**Zinc vacancies in crystals that contain sulfur: calculated defect formation energy and maximum shift of a host atom**

The following table gives calculated values of defect formation energy and maximum shift of a host atom for 14 zinc vacancies in crystals that contain sulfur. The calculations were carried out in UPET 0.3.1 at the PET-OMat-S level.

```
crystal      crystal structure                                               defect  defect formation energy (eV)  max. shift of a host atom (Å)
ZnCd3S4                  P-43m                         Zn vacancy, cell of 31 atoms                          4.29                           0.04
Zn2BeS3                   P3m1           Zn vacancy (site 1 of 2), cell of 23 atoms                          3.86                           0.07
Zn2SeS                    P3m1           Zn vacancy (site 2 of 6), cell of 35 atoms                          3.60                           0.10
Zn6SeS5                   P3m1           Zn vacancy (site 1 of 6), cell of 35 atoms                          3.75                           0.10
ZnS                        R3m           Zn vacancy (site 5 of 5), cell of 29 atoms                          3.91                           0.11
ZnCu2GeS4                I-42m                         Zn vacancy, cell of 31 atoms                          1.95                           0.12
CdZnS2                    P3m1           Zn vacancy (site 2 of 2), cell of 31 atoms                          3.83                           0.14
Zn3Cd2Se2S3                R3m           Zn vacancy (site 3 of 3), cell of 29 atoms                          3.22                           0.16
Zn3SeS2                    R3m           Zn vacancy (site 5 of 6), cell of 35 atoms                          3.42                           0.17
Zn3Se2S                 P6_3mc  Zn vacancy (next to 3 S and 1 Se), cell of 35 atoms                          3.34                           0.18
Zn4SeS3                   Amm2  Zn vacancy (next to 2 S and 2 Se), cell of 47 atoms                          3.05                           0.28
Zn2Cd3TeS4               I-4m2                         Zn vacancy, cell of 29 atoms                          3.07                           0.30
ZnCd3Se2S2                  Cm                         Zn vacancy, cell of 31 atoms                          3.34                           0.55
Zn5TeSeS3                 Imm2           Zn vacancy (site 2 of 5), cell of 29 atoms                          1.90                           0.56
```

As a rule, though not without exceptions, the crystals with a higher defect formation energy are those with a smaller maximum shift of a host atom. Not all crystals follow the trend, as the Zn vacancy in ZnCd3Se2S2 and the Zn vacancy in ZnCu2GeS4 show. The defect formation energy is higher for the Zn vacancy in ZnCd3Se2S2 (3.34 eV versus 1.95 eV), but the maximum shift of a host atom of the Zn vacancy in ZnCd3Se2S2, 0.55 Å, is larger than that of the Zn vacancy in ZnCu2GeS4, 0.12 Å. Within the table, the Zn vacancy in ZnCd3S4 has the highest defect formation energy, at 4.29 eV, while the Zn vacancy in Zn5TeSeS3 has the lowest, at 1.90 eV. The defects are neutral, and their energies refer to atoms exchanged with the pure elements.